Using SIESTA 5.4.2 with PBEsol, we obtained the surface energy, density of states near the Fermi level, work function and net spin moment per atom of 12 films that contain cobalt, listed below.

```
crystal         crystal structure   film  surface energy (J/m²)  DOS within 0.2 eV of the Fermi level (states/eV per atom)  work function (eV)  net moment per atom (μB)
Fe2CoAu(110)                 Pmmm  6.4 Å                   2.15                                                        1.2                4.87                       1.8
Co3Ge2(11-20)               P-6m2  5.8 Å                   1.84                                                        1.1                4.74                       0.5
CoS2(001)                    Pa-3  8.1 Å                   0.70                                                        0.5                4.74                       0.0
CoPt2Rh(010)                 C2/m  4.0 Å                   2.70                                                        1.6                4.73                       0.9
CoNi3(100)                 I4/mmm  3.5 Å                   3.13                                                        1.5                4.59                       1.0
CoNi2Cu2(110)              I4/mmm  5.2 Å                   2.77                                                        1.5                4.58                       0.6
MnFe2Co(110)                 P4mm  3.9 Å                   3.20                                                        1.2                4.37                       2.6
CoRu(11-20)                  R-3m  7.7 Å                   3.22                                                        1.5                4.19                       0.7
CoNiCu(11-20)                P3m1  4.9 Å                   2.94                                                        1.2                4.12                       0.8
AlCoCu(110)          half-Heusler  9.7 Å                   1.64                                                        0.9                4.06                       0.1
CaCoNiP2(100)               I-4m2  7.7 Å                   1.63                                                        0.6                3.61                       0.0
LaCoAgGe2(100)              I-4m2  6.3 Å                   1.46                                                        0.8                3.54                       0.0
```

Crystals with a higher surface energy tend to have a larger net spin moment per atom as well. For CoRu(11-20) and Fe2CoAu(110) the pattern is reversed: CoRu(11-20) leads in surface energy (3.22 J/m² against 2.15 J/m²), yet its net spin moment per atom is smaller (0.7 μB against 1.8 μB). MnFe2Co(110) and CoRu(11-20) are close in surface energy (3.20 J/m², 3.22 J/m²) yet far apart in net spin moment per atom (2.6 μB, 0.7 μB).